# Calculated minimum direct gap and effective electron mass for crystals that contain fluorine

We used VASP with SCAN to calculate the minimum direct gap and effective electron mass of 11 crystals that contain fluorine. The table shows what came out. Before these calculations, the crystal structures had been relaxed with r2SCAN. The mean atomic mass column is simply worked out from each formula.

| crystal | structure | minimum direct gap (eV) | mean atomic mass (u) | electron mass (mₑ) |
|---|---|---|---|---|
| Li2GeF6 | P321 | 7.4 | 22 | 0.82 |
| KBe2BO3F2 | R32 | 6.9 | 17 | 0.58 |
| K2SnF6 | Fm-3m | 6.4 | 35 | 0.70 |
| K2SeOF4 | Cmcm | 5.6 | 31 | 2.51 |
| K2TeOF4 | Cmcm | 5.4 | 37 | 1.59 |
| Mg2SnF6 | P-62m | 4.6 | 31 | 0.62 |
| Li2PbF6 | P321 | 4.0 | 37 | 0.96 |
| Zn2SnF6 | P-62m | 3.8 | 40 | 0.50 |
| Sn2OF5 | C2/m | 3.1 | 44 | 0.49 |
| Cs2PdF6 | Fm-3m | 3.0 | 54 | 3.19 |
| BaScGeF | P4/nmm | 0.9 | 68 | 2.34 |

Most of the time, the crystals whose mean atomic mass is higher are the ones whose minimum direct gap is smaller. K2SnF6 and Mg2SnF6 depart from this pattern. The mean atomic mass is higher for K2SnF6 (35 u) than for Mg2SnF6 (31 u), yet the minimum direct gap of K2SnF6, at 6.4 eV, is larger than the 4.6 eV found for Mg2SnF6. Looking at the minimum direct gap, the two ends are Li2GeF6 (7.4 eV) and BaScGeF (0.9 eV).